The table lists density of states near the Fermi level and defect formation energy for 9 point defects in crystals that contain silicon, calculated with r2SCAN+rVV10 in the unnamed code.

```
crystal      crystal structure                                      defect  DOS within 0.4 eV of the Fermi level (states/eV per atom)  defect formation energy (eV)
CoCuSi4                   R-3m           Co interstitial, cell of 25 atoms                                                      0.223                          -0.3
Ti2CoNi2Si4               P3m1         Ni-on-Co antisite, cell of 36 atoms                                                      0.256                          -0.3
BaSi2                CdI2 type           Ni interstitial, cell of 55 atoms                                                      0.290                           0.9
Si4C                      C2/m  Si vacancy (site 2 of 4), cell of 29 atoms                                                      0.098                           1.2
NiPtSi2                 Pmc2_1                Ni vacancy, cell of 31 atoms                                                      0.251                           1.9
Nb2Si3C5                  P3m1   C vacancy (site 1 of 5), cell of 39 atoms                                                      0.305                           2.4
Si3Ge4Sn                  P3m1           Sn interstitial, cell of 33 atoms                                                      0.118                           2.6
CaAl8Au4Si                P4mm  Au vacancy (site 3 of 4), cell of 27 atoms                                                      0.271                           3.1
Si6GeC5                   Pmm2   C vacancy (site 1 of 3), cell of 47 atoms                                                      0.081                           3.7
```

No clear link between the defect formation energy and the density of states near the Fermi level appears here. These defects carry no charge, and their energies assume atoms exchanged with the pure elements.